Calculated maximum shift of a host atom and outward shift of the neighbours of point defects in crystals that contain tin

Below are the maximum shift of a host atom and outward shift of the neighbours of 15 point defects in crystals that contain tin. They come from GFN1-xTB calculations in tblite.

| crystal | crystal structure | defect | max. shift of a host atom (Å) | mean outward shift of neighbours (Å) |
|---|---|---|---|---|
| Si2GeSn | P3m1 | Si-on-Sn antisite, cell of 36 atoms | 0.23 | -0.201 |
| Si3Ge4Sn | P3m1 | Ge vacancy (next to 1 Ge and 3 Sn), cell of 31 atoms | 0.59 | -0.430 |
| Ge15Sn | P3m1 | Ge vacancy (site 1 of 15), cell of 47 atoms | 0.21 | -0.173 |
| Si2Ge3Sn | I-4m2 | Ge vacancy (next to 4 Si), cell of 53 atoms | 0.19 | -0.169 |
| Si5Sn | P2_1/m | Si vacancy (site 3 of 5), cell of 23 atoms | 1.86 | -0.503 |
| Si2Sn | C2/m | Sn-on-Si antisite (next to 3 Si and 1 Sn), cell of 36 atoms | 0.37 | 0.118 |
| Si4GeSn | Imm2 | Sn-on-Ge antisite, cell of 30 atoms | 0.15 | 0.147 |
| Si6GeSn | Pm | Si vacancy (site 2 of 6), cell of 31 atoms | 0.90 | 0.248 |
| SiSn | Imm2 | Si-on-Sn antisite (site 3 of 3), cell of 30 atoms | 0.24 | -0.217 |
| Si3SnC4 | P-43m | Si vacancy, cell of 31 atoms | 0.21 | 0.203 |
| Si5SnC6 | P3m1 | Si-on-Sn antisite, cell of 48 atoms | 0.24 | -0.193 |
| Ge7Sn | P3m1 | Ge vacancy (site 3 of 7), cell of 31 atoms | 2.12 | -0.556 |
| Ge9Sn | R3m | Ge vacancy (site 7 of 9), cell of 29 atoms | 0.15 | -0.104 |
| Si7Sn | P-43m | Si vacancy (next to 3 Si and 1 Sn), cell of 31 atoms | 1.30 | -0.407 |
| Si4Ge3Sn | P3m1 | Si vacancy (next to 1 Ge and 3 Si), cell of 31 atoms | 2.39 | -0.585 |

Crystals with a larger maximum shift of a host atom tend to have a smaller outward shift of the neighbours. The Si vacancy in Si6GeSn and the Ge vacancy in Ge15Sn go against this trend. The maximum shift of a host atom of the Si vacancy in Si6GeSn is larger (0.90 Å against 0.21 Å). Yet its outward shift of the neighbours is larger: 0.248 Å against -0.173 Å.